Results for crystals of space group Cmmm that contain sulfur: mean nearest-neighbour distance and lattice parameter b

With CHGNet 0.3.0 in the chgnet package, the mean nearest-neighbour distance and lattice parameter b were calculated for 7 crystals of space group Cmmm that contain sulfur, and the table collects the results.

| crystal | mean nearest-neighbour distance (Å) | b (Å) |
|---|---|---|
| SnPb3S4 | 2.9766 | 11.94 |
| MgCd3S4 | 2.6602 | 11.05 |
| HfSnS4 | 2.5488 | 8.63 |
| NbInS4 | 2.4679 | 9.32 |
| NbSO | 2.1969 | 8.77 |
| TaSO | 2.1863 | 8.60 |
| Cr2S3O3 | 2.0054 | 8.74 |

The mean nearest-neighbour distance and the lattice parameter b tend to increase together across the table. The tendency does not hold for HfSnS4 and NbSO: the mean nearest-neighbour distance of HfSnS4 is larger (2.5488 Å against 2.1969 Å), but its lattice parameter b, 8.63 Å, is smaller than that of NbSO, 8.77 Å. No crystal in the table exceeds the mean nearest-neighbour distance of SnPb3S4 (2.9766 Å), and none falls below that of Cr2S3O3 (2.0054 Å).